### Minimum direct gap, density and volume per atom of crystals of three elements

The following table collects minimum direct gap, density and volume per atom for 6 crystals of three elements. These are calculated values, obtained with rSCAN using GPAW.

```
crystal         structure  minimum direct gap (eV)  density (g/cm³)  volume per atom (Å³)
TiGeO4              F-43m                     4.93              2.2                22.723
YNiBi        half-Heusler                     0.98              8.8                22.314
HfNiGe       half-Heusler                     1.53             10.5                16.373
LiBeAs             P4/nmm                     1.73              3.5                14.509
CaHfO3   cubic perovskite                     4.59              6.5                13.607
Ge2SiN4            spinel                     2.27              5.8                 9.319
```

Of all the crystals listed, TiGeO4 has the largest volume per atom, at 22.723 Å³. The smallest volume per atom belongs to Ge2SiN4, at 9.319 Å³. The volume per atom and the density seem to vary independently of each other in this table. Density is the mean atomic mass divided by the volume per atom. With the mass in u and the volume in Å³, multiplying this ratio by 1.6605 gives the density in g/cm³. The volume per atom is almost the same for TiGeO4 and YNiBi, at 22.723 Å³ and 22.314 Å³. Their densities, 2.2 g/cm³ and 8.8 g/cm³, differ clearly.